# Results for density and minimum optical phonon frequency of crystals that contain scandium

The density and minimum optical phonon frequency of 14 crystals that contain scandium have been calculated with MACE-MPA-0, using MACE. The results are collected in the following table. It should be kept in mind that the mean atomic mass is given by the formula alone.

```json
[
  {"crystal": "ScInN2", "structure": "Pmm2", "density (g/cm³)": 6.38, "min. optical phonon at Γ (cm⁻¹)": 84, "mean atomic mass (u)": 47},
  {"crystal": "YSc2Ga3N6", "structure": "Cm", "density (g/cm³)": 5.52, "min. optical phonon at Γ (cm⁻¹)": -164, "mean atomic mass (u)": 39},
  {"crystal": "ScBO3", "structure": "R-3c", "density (g/cm³)": 3.34, "min. optical phonon at Γ (cm⁻¹)": 172, "mean atomic mass (u)": 21},
  {"crystal": "ScZnTl", "structure": "P6_3/mmc", "density (g/cm³)": 8.41, "min. optical phonon at Γ (cm⁻¹)": -66, "mean atomic mass (u)": 105},
  {"crystal": "YSc4BN6", "structure": "P4mm", "density (g/cm³)": 4.29, "min. optical phonon at Γ (cm⁻¹)": -541, "mean atomic mass (u)": 30},
  {"crystal": "ScBN2", "structure": "P4/mmm", "density (g/cm³)": 3.77, "min. optical phonon at Γ (cm⁻¹)": -755, "mean atomic mass (u)": 21},
  {"crystal": "LuScZr2O7", "structure": "Imma", "density (g/cm³)": 6.10, "min. optical phonon at Γ (cm⁻¹)": -189, "mean atomic mass (u)": 47},
  {"crystal": "ScAl3O6", "structure": "P-3m1", "density (g/cm³)": 3.70, "min. optical phonon at Γ (cm⁻¹)": 139, "mean atomic mass (u)": 22},
  {"crystal": "YScO3", "structure": "I4/mcm", "density (g/cm³)": 4.77, "min. optical phonon at Γ (cm⁻¹)": -245, "mean atomic mass (u)": 36},
  {"crystal": "Sc5Al2N7", "structure": "I-4m2", "density (g/cm³)": 3.34, "min. optical phonon at Γ (cm⁻¹)": 89, "mean atomic mass (u)": 27},
  {"crystal": "Sc2Al3Pd3", "structure": "P-4m2", "density (g/cm³)": 6.13, "min. optical phonon at Γ (cm⁻¹)": 63, "mean atomic mass (u)": 61},
  {"crystal": "Sc2Al5BN8", "structure": "P3m1", "density (g/cm³)": 3.27, "min. optical phonon at Γ (cm⁻¹)": -58, "mean atomic mass (u)": 22},
  {"crystal": "Sc2MoN2O2", "structure": "P-6m2", "density (g/cm³)": 4.62, "min. optical phonon at Γ (cm⁻¹)": -283, "mean atomic mass (u)": 35},
  {"crystal": "ScNbPb2O6", "structure": "Amm2", "density (g/cm³)": 7.40, "min. optical phonon at Γ (cm⁻¹)": 42, "mean atomic mass (u)": 65}
]
```

No clear relation between the minimum optical phonon frequency and the density is seen in this table. The highest minimum optical phonon frequency in the table is found for ScBO3 (172 cm⁻¹), the lowest for ScBN2 (-755 cm⁻¹). A mean minimum optical phonon frequency of 58 cm⁻¹ is found for the 4 crystals that contain aluminium, compared with -194 cm⁻¹ for the rest.

Where a phonon frequency in the table is negative, it is imaginary, and the structure is thereby shown not to be stable in this form. It is not shown by calculations of this kind whether all of these crystals can be made, and some of them exist only on paper.